Using UPET at the PET-OMat-S level, we obtain the outward shift of the neighbours and defect formation energy of 14 selenium vacancies in crystals that contain sulfur, listed in the table.

| crystal | crystal structure | defect | mean outward shift of neighbours (Å) | defect formation energy (eV) |
|---|---|---|---|---|
| Cd3Se2S | P3m1 | Se vacancy (site 1 of 4), cell of 35 atoms | -0.41 | 2.8 |
| Cd2SeS | P3m1 | Se vacancy, cell of 35 atoms | -0.27 | 2.5 |
| Al2SeS | – | Se vacancy, sheet, cell of 35 atoms | -0.27 | 2.9 |
| ZnCd3Se3S | R3m | Se vacancy, cell of 31 atoms | -0.26 | 2.5 |
| MgZn3Se2S2 | P3m1 | Se vacancy (next to 3 Mg and 1 Zn), cell of 31 atoms | -0.24 | 3.5 |
| Mg6TeSe3S2 | P3m1 | Se vacancy (site 3 of 3), cell of 47 atoms | -0.22 | 4.1 |
| ZnCdSeS | P3m1 | Se vacancy (next to 4 Cd), cell of 31 atoms | -0.22 | 2.1 |
| Cd4Te2SeS | P3m1 | Se vacancy, cell of 31 atoms | -0.06 | 2.6 |
| Zn4Te2SeS | Amm2 | Se vacancy, cell of 31 atoms | -0.04 | 3.0 |
| WSeS | – | Se vacancy (site 3 of 3), sheet, cell of 26 atoms | -0.01 | 2.7 |
| SnPb6Se6S | R3m | Se vacancy (site 2 of 6), cell of 41 atoms | 0.10 | 2.1 |
| HfSn2Se2S4 | – | Se vacancy (next to 3 Sn), sheet, cell of 26 atoms | 0.18 | 0.8 |
| Hf3Se2S4 | – | Se vacancy, sheet, cell of 26 atoms | 0.25 | 3.0 |
| ZrHf2Se3S3 | – | Se vacancy (next to 1 Hf and 2 Zr), sheet, cell of 26 atoms | 0.33 | 2.7 |

The largest value of the defect formation energy belongs to the Se vacancy in Mg6TeSe3S2 (4.1 eV) and the smallest to the Se vacancy in HfSn2Se2S4 (0.8 eV). In this table the defect formation energy and the outward shift of the neighbours show no clear relation. Averaging over the 3 crystals that contain tellurium, we obtain a defect formation energy of 3.2 eV. The remaining crystals average 2.5 eV.